This table holds the work function, density of states near the Fermi level and surface energy of 9 films that contain platinum. All values were computed in GPAW at the PBE level.

```
crystal        crystal structure    film  work function (eV)  DOS within 0.2 eV of the Fermi level (states/eV per atom)  surface energy (J/m²)
NiPt(110)                 P4/mmm   7.7 Å               5.245                                                       1.62                    2.0
PtBi2(10-10)                P31m   5.8 Å               4.241                                                       0.70                    0.6
Pt3W(100)                 I4/mmm   7.8 Å               5.415                                                       0.65                    2.4
PdPtGe2(010)              Pmn2_1   5.8 Å               4.672                                                       0.58                    1.2
AlNiPtAs(100)             Pmn2_1   3.7 Å               4.290                                                       0.54                    1.0
PdPtSn8(100)                C222  13.1 Å               4.112                                                       0.51                    0.7
PtIrGe2(010)              Pmc2_1   6.3 Å               4.672                                                       0.41                    1.6
ZnGa8Pt(010)                C222   5.8 Å               4.013                                                       0.38                    0.6
AlPt(110)              CsCl type  15.3 Å               4.733                                                       0.38                    1.0
```

The work function ranges from 4.013 eV for ZnGa8Pt(010) up to 5.415 eV for Pt3W(100). In most cases a crystal whose surface energy is higher than another's also has a work function that is larger. This does not hold for PdPtGe2(010) against AlPt(110). With 1.2 J/m² its surface energy is higher than the 1.0 J/m² of AlPt(110), but its work function is smaller: 4.672 eV compared with 4.733 eV.